Listed are 15 crystals that contain indium with their minimum direct gap, Young's modulus and maximum zone-centre phonon frequency without LO shift, all computed at the PBEsol level in the unnamed code.

```
crystal     structure  minimum direct gap (eV)  Young's modulus (GPa)  max. phonon at Γ, no LO shift (cm⁻¹)
Al3GaIn2N6       P3m1                     0.76                  215.7                                   802
Sc3Al2InN6         Cm                     1.18                  348.6                                   701
Sc2Al2InN5       C2/m                     1.96                  343.9                                   698
In2SiF6         Fm-3m                     3.68                   11.4                                   694
ScAl2InN4         I-4                     2.78                  185.7                                   670
Y3Sc4InN8        Pmmm                     0.18                  315.0                                   653
GaInO3            R3c                     1.77                  198.4                                   632
Sc2InF9          Cmmm                     5.86                  105.2                                   626
LaIn2N3         P-3m1                     0.94                  167.2                                   522
Al2In4AsP5       Pmm2                     1.06                   90.0                                   413
Al5InAs6         Pmm2                     1.18                   94.5                                   374
In5AsP4          Imm2                     0.33                   80.3                                   330
InBiS3            R3c                     1.42                   43.7                                   302
CaIn2Te4          I-4                     1.35                   16.2                                   178
InCl             Cmcm                     1.05                   22.6                                   132
```

Crystals with a higher Young's modulus mostly have a higher maximum zone-centre phonon frequency without LO shift. Al5InAs6 and In2SiF6 run against the tendency. Al5InAs6 has the higher Young's modulus, 94.5 GPa against 11.4 GPa, yet the lower maximum zone-centre phonon frequency without LO shift, 374 cm⁻¹ against 694 cm⁻¹.

Al3GaIn2N6 has the highest maximum zone-centre phonon frequency without LO shift in the table (802 cm⁻¹), InCl the lowest maximum zone-centre phonon frequency without LO shift (132 cm⁻¹). Averaged over the 6 crystals that contain nitrogen, the maximum zone-centre phonon frequency without LO shift is 674 cm⁻¹. Over the others it is 409 cm⁻¹.